This table holds calculated lattice parameter a, density and formation energy for 13 crystals of space group F-43m that contain ruthenium. I ran the calculations in UPET at the PET-OMat-S level. I did not calculate the mean atomic mass. It follows directly from the formula of each crystal.

```
crystal   a (Å)  density (g/cm³)  mean atomic mass (u)  formation energy (eV/atom)
NiCuRhRu   5.91             10.5                    82                      0.3051
CoNiCuRu   5.78              9.7                    71                      0.2828
NiCuIrRu   5.94             13.2                   104                      0.2801
CoNi2Ru    5.75              9.7                    69                      0.2234
NiCuRuMo   5.96             10.0                    80                      0.1585
AlNiRuW    6.02             11.3                    93                      0.0370
AlNiRu2    5.96              9.0                    72                     -0.0838
TiNiRuW    6.12             11.4                    98                     -0.0916
FeCoRuGe   5.89              9.4                    72                     -0.1290
HfCoNiRu   6.10             11.6                    99                     -0.1300
TiCoNiRu   5.91              8.6                    67                     -0.1532
LaCeRu4    7.63             10.2                   114                     -0.1754
AlFeNiRu   5.87              8.0                    61                     -0.3046
```

The lattice parameter a of LaCeRu4, 7.63 Å, is the largest in the table, and that of CoNi2Ru, 5.75 Å, is the smallest. The mean atomic mass tends to grow with the lattice parameter a, with some exceptions. The tendency does not hold for AlNiRuW and NiCuIrRu. The lattice parameter a of AlNiRuW is larger (6.02 Å against 5.94 Å), but its mean atomic mass (93 u) is lower than that of NiCuIrRu (104 u). In lattice parameter a, NiCuRhRu and NiCuIrRu are almost equal, at 5.91 Å and 5.94 Å. In mean atomic mass they are not, at 82 u and 104 u.